## The effective electron mass, minimum direct gap and effective hole mass of crystals of four elements

Using LDA in CP2K 2026.2, I worked out the effective electron mass, minimum direct gap and effective hole mass for 8 crystals of four elements, and these calculated values make up the table below. The column for mean atomic mass follows from the formula alone and did not need any calculation.

```
crystal     structure  electron mass (mₑ)  minimum direct gap (eV)  mean atomic mass (u)  hole mass (mₑ)
MgSnAsP    I2_12_12_1               0.090                      1.0                    62           0.201
ZnCd5SeS5          P2               0.094                      0.9                    72           0.251
ZrTiPb2O6         R3m               1.198                      2.7                    65           0.584
Al4TeSeS2          Pm               0.497                      1.6                    47           0.741
YAlGa2P4           Pm               0.394                      1.1                    47           0.804
Zn2GaPN4          I-4               0.328                      3.2                    36           0.968
KYSn2O6          Amm2               0.233                      2.3                    46           1.553
RbKAl2Cl8        Cmmm               0.448                      3.7                    39           3.120
```

Of the crystals in the table, RbKAl2Cl8 has the largest minimum direct gap (3.7 eV) and ZnCd5SeS5 has the smallest minimum direct gap (0.9 eV). In most cases a larger effective hole mass goes with a larger minimum direct gap. YAlGa2P4 and ZrTiPb2O6 are a case where the tendency fails, since YAlGa2P4 has the larger effective hole mass (0.804 mₑ compared with 0.584 mₑ) but a minimum direct gap that is smaller (1.1 eV compared with 2.7 eV).